Results for point defects in crystals that contain silicon: gap between filled and empty levels, outward shift of the neighbours and maximum shift of a host atom

Calculations with r2SCAN in VASP were made for 14 point defects in crystals that contain silicon, and the gap between filled and empty levels, outward shift of the neighbours and maximum shift of a host atom obtained from them are listed below.

| crystal | crystal structure | defect | gap between filled and empty levels (eV) | mean outward shift of neighbours (Å) | max. shift of a host atom (Å) |
|---|---|---|---|---|---|
| Si5SnC6 | P31m | C vacancy (site 3 of 3), cell of 35 atoms | 0.000 | 0.0 | 0.48 |
| Ru4SiPb3 | R3 | Pb-on-Si antisite, cell of 32 atoms | 0.000 | 0.4 | 0.41 |
| Si3Ge3N8 | P-6 | Si-on-N antisite (next to 3 Si), cell of 28 atoms | 0.000 | 0.4 | 0.40 |
| SiGe2 | C2/m | Si vacancy (next to 4 Ge), cell of 23 atoms | 0.000 | −0.1 | 0.35 |
| Si5Ge7 | R3 | Si vacancy (site 5 of 5), cell of 23 atoms | 0.000 | −0.2 | 0.35 |
| Li2SiO3 | Cmc2_1 | O vacancy (4-fold site), cell of 35 atoms | 4.652 | −0.2 | 0.30 |
| Zr3SiO8 | Cmmm | O vacancy (next to 3 Zr), cell of 23 atoms | 0.583 | −0.1 | 0.28 |
| SiGe2C3 | Cm | C vacancy (site 1 of 3), cell of 35 atoms | 0.000 | 0.2 | 0.28 |
| SiGe7 | P-4m2 | Ge vacancy (site 3 of 4), cell of 31 atoms | 0.000 | −0.2 | 0.25 |
| SiC | wurtzite | C-on-Si antisite, cell of 36 atoms | 2.571 | −0.2 | 0.19 |
| Zn4Si3GeN8 | P1 | N vacancy (site 2 of 8), cell of 31 atoms | 0.641 | −0.1 | 0.17 |
| Si3N4 | I-43d | Si vacancy, cell of 27 atoms | 0.504 | 0.1 | 0.15 |
| SiGeO4 | P-42_1m | Ge-on-Si antisite, cell of 24 atoms | 3.819 | 0.1 | 0.08 |
| Si3GeO8 | Cmmm | Ge-on-Si antisite (site 1 of 2), cell of 24 atoms | 4.697 | 0.1 | 0.08 |

Where the gap between filled and empty levels was larger, the maximum shift of a host atom was mostly smaller. This did not hold for the O vacancy in Li2SiO3 and the Si vacancy in Si3N4. The gap between filled and empty levels of the O vacancy in Li2SiO3 was larger (4.652 eV against 0.504 eV), while its maximum shift of a host atom was larger (0.30 Å against 0.15 Å). With a gap between filled and empty levels of 4.652 eV for the O vacancy in Li2SiO3 and 4.697 eV for the Ge-on-Si antisite in Si3GeO8, the two were almost equal in this respect, yet their maximum shift of a host atom differed clearly, at 0.30 Å against 0.08 Å.